Calculated maximum shift of a host atom and defect formation energy for point defects in crystals that contain phosphorus

For 10 point defects in crystals that contain phosphorus, the maximum shift of a host atom and defect formation energy were computed at the PET-OMAD-S level with UPET. The values are given in the table.

| crystal | crystal structure | defect | max. shift of a host atom (Å) | defect formation energy (eV) |
|---|---|---|---|---|
| BaPtP | P2_13 | Ba vacancy, cell of 23 atoms | 0.138 | 2.8 |
| Al2InP3 | I-4m2 | Al interstitial, cell of 31 atoms | 0.145 | 2.4 |
| WP2 | C2/m | P-on-W antisite, cell of 36 atoms | 0.122 | 1.4 |
| In3SbAsP | Pm | As-on-In antisite (site 1 of 6), cell of 24 atoms | 0.113 | 1.2 |
| YPbPSe | P4/mmm | P-on-Se antisite, cell of 32 atoms | 0.116 | 0.9 |
| CaMgHf2P4 | P4/mmm | Ca-on-Hf antisite, cell of 64 atoms | 0.201 | 0.9 |
| Al2Ga4As3P3 | Pm | Ga-on-Al antisite (site 2 of 2), cell of 24 atoms | 0.006 | 0.3 |
| In4SbAsP2 | Pmm2 | As-on-P antisite, cell of 32 atoms | 0.075 | 0.0 |
| GaP | rock salt | Li interstitial, cell of 33 atoms | 0.247 | -0.3 |
| Ga3SbAsP | Imm2 | P-on-Sb antisite, cell of 30 atoms | 0.210 | -0.6 |

The largest maximum shift of a host atom in the table was found for the Li interstitial in GaP, at 0.247 Å, and the smallest for the Ga-on-Al antisite in Al2Ga4As3P3, at 0.006 Å. The values gave no indication of a clear link between the maximum shift of a host atom and the defect formation energy. Defect energies were computed for neutral defects, taking the pure elements as the reservoir for exchanged atoms.